For 10 crystals of three elements, maximum atomic spin moments were calculated with SIESTA 5.4.2 at the WC level, and the results are collected below. All structures come from an earlier relaxation with LDA. Only the mean atomic mass does not come from the calculations, since it follows directly from the formula.

```
crystal,mean atomic mass (u),max. spin moment of an atom (μB)
Mn4Hg3Pd (Im-3m),116,3.82
Mn4Ni3Pd (Im-3m),63,3.44
Mn4Zn3Pd (Im-3m),65,3.40
MnAuSb (P4/nmm),125,3.13
Fe5Co3Pd2 (P4/mmm),67,2.84
Fe5Co3Pt2 (P4/mmm),85,2.80
Mn2Fe5Co3 (P4/mmm),57,2.68
Co4Ni3Cu (Pmmm),59,1.61
Hf3VO8 (Pmm2),60,1.03
CdNi2O4 (spinel),42,0.74
```

As a rule, a higher mean atomic mass goes along with a larger maximum atomic spin moment in this table. The trend does not hold for Fe5Co3Pt2 and Mn4Ni3Pd. Although Fe5Co3Pt2 has the higher mean atomic mass (85 u against 63 u), its maximum atomic spin moment is smaller: 2.80 μB against 3.44 μB. Hf3VO8 and Mn2Fe5Co3 also go against the tendency. Although the mean atomic mass of Hf3VO8 is higher (60 u against 57 u), its maximum atomic spin moment of 1.03 μB is smaller than the 2.68 μB found for Mn2Fe5Co3. For the rest of the table the mean maximum atomic spin moment is 1.80 μB, whereas the 5 crystals that contain manganese average 3.29 μB.